Computed mean nearest-neighbour distance and maximum atomic spin moment of selected crystals that contain ruthenium

The mean nearest-neighbour distance and maximum atomic spin moment in this table were calculated for 11 crystals that contain ruthenium with PBEsol. The calculations were run in VASP 6.6.1. The mean atomic mass is not a result of the calculations but follows directly from the formula.

| crystal | structure | mean atomic mass (u) | mean nearest-neighbour distance (Å) | max. spin moment of an atom (μB) |
|---|---|---|---|---|
| GdRu3 | Cu3Au type | 115.11 | 2.82 | 6.709 |
| ZnFe2Ru | Heusler | 69.53 | 2.53 | 2.525 |
| Al3CoPtRu | P4mm | 72.67 | 2.52 | 0.302 |
| Co2CuRu | Imm2 | 70.62 | 2.50 | 1.328 |
| CoNiRu2 | P3m1 | 79.94 | 2.49 | 1.407 |
| Lu2Fe3Ru3Si4 | P2/m | 77.75 | 2.44 | 1.403 |
| Ba3Ru2O7 | I4/mmm | 60.51 | 2.19 | 0.776 |
| HfRu2Pb3O9 | Cmmm | 76.41 | 2.12 | 1.200 |
| TaRuPb2O6 | Pmm2 | 79.24 | 2.08 | 0.714 |
| Sr2ScRuO6 | C2/m | 41.73 | 2.07 | 1.790 |
| LaFeRu2O6 | R3 | 49.29 | 2.03 | 3.602 |

In this table, the mean nearest-neighbour distance and the maximum atomic spin moment show no clear relation to each other.